**Crystals of space group P2/m: effective electron mass, volume per atom and density**

The table lists the effective electron mass, volume per atom and density of 10 crystals of space group P2/m, all calculated with PBEsol in GPAW 26.7.0.

| crystal | electron mass (mₑ) | volume per atom (Å³) | density (g/cm³) |
|---|---|---|---|
| NaLaMg4Sb4 | 0.313 | 28.37 | 4.37 |
| NaLaMg4As4 | 0.366 | 23.66 | 3.92 |
| FeSeS | 1.844 | 14.63 | 6.31 |
| LuYF6 | 0.538 | 14.04 | 5.59 |
| TaSbO5 | 0.291 | 12.20 | 7.44 |
| ZrHf2TiO8 | 1.484 | 12.02 | 7.18 |
| Hf3GeO8 | 0.518 | 11.79 | 8.64 |
| BaSrP4O12 | 0.536 | 11.44 | 4.36 |
| SiSn3O8 | 0.225 | 11.03 | 6.43 |
| Ti3GeO8 | 0.773 | 10.18 | 4.68 |

Across this set, the effective electron mass does not follow the density in any clear way. FeSeS and SiSn3O8 have nearly the same density (6.31 g/cm³ and 6.43 g/cm³) but clearly different effective electron masses: 1.844 mₑ and 0.225 mₑ. Among these crystals, FeSeS has the largest effective electron mass, at 1.844 mₑ, while SiSn3O8 has the smallest, at 0.225 mₑ.